Point defects in crystals that contain germanium: maximum gap near the Fermi level and maximum atomic spin moment

The table lists maximum gap near the Fermi level and maximum atomic spin moment for 12 point defects in crystals that contain germanium, calculated with LDA in CP2K. The crystal structures were relaxed beforehand with PBE.

```
crystal    crystal structure                                               defect  max. gap near the Fermi level (eV)  max. spin moment of an atom (μB)
Ge3N4                  I-43d                          N vacancy, cell of 27 atoms                               0.733                               0.2
Mg4SiGeO8               Ima2                           Ag-doped, cell of 28 atoms                               1.492                               0.4
GePbB2O6                 R-3                           Bi-doped, cell of 40 atoms                               3.108                               0.8
Si5GeN8                   Pm                            S-doped, cell of 28 atoms                               1.798                               0.3
Zr3Ge3N8                  R3  N vacancy (next to 1 Ge and 2 Zr), cell of 27 atoms                               1.036                               0.4
Si3Ge3N8                  Cc                           Sb-doped, cell of 28 atoms                               1.199                               0.4
TiGeO4                  Cmmm                         Ge vacancy, cell of 23 atoms                               1.351                               1.0
Mg2TiGeO6                 R3                  Mg-on-Ge antisite, cell of 40 atoms                               3.062                               0.3
SiGe5N8                  I-4           N vacancy (next to 3 Ge), cell of 27 atoms                               0.510                               0.4
Mg2SiGeO6                 R3                           Ga-doped, cell of 40 atoms                               3.866                               0.1
GeO2                P4_2/mnm                     F interstitial, cell of 25 atoms                               1.000                               0.7
Ge2SiN4                   Cc           Ge vacancy (site 1 of 2), cell of 27 atoms                               1.758                               0.8
```

- The largest maximum gap near the Fermi level in the table belongs to Ga-doped Mg2SiGeO6 (3.866 eV), the smallest maximum gap near the Fermi level to the N vacancy in SiGe5N8 (0.510 eV).
- No clear relation between maximum gap near the Fermi level and maximum atomic spin moment is seen in this table.
- For the 3 entries that contain magnesium, the mean maximum gap near the Fermi level is 2.807 eV, compared with 1.388 eV for all other entries.
- For Bi-doped GePbB2O6 and the Mg-on-Ge antisite in Mg2TiGeO6, the maximum gap near the Fermi level is 3.108 eV and 3.062 eV respectively, nearly the same, whereas the maximum atomic spin moment is 0.8 μB and 0.3 μB.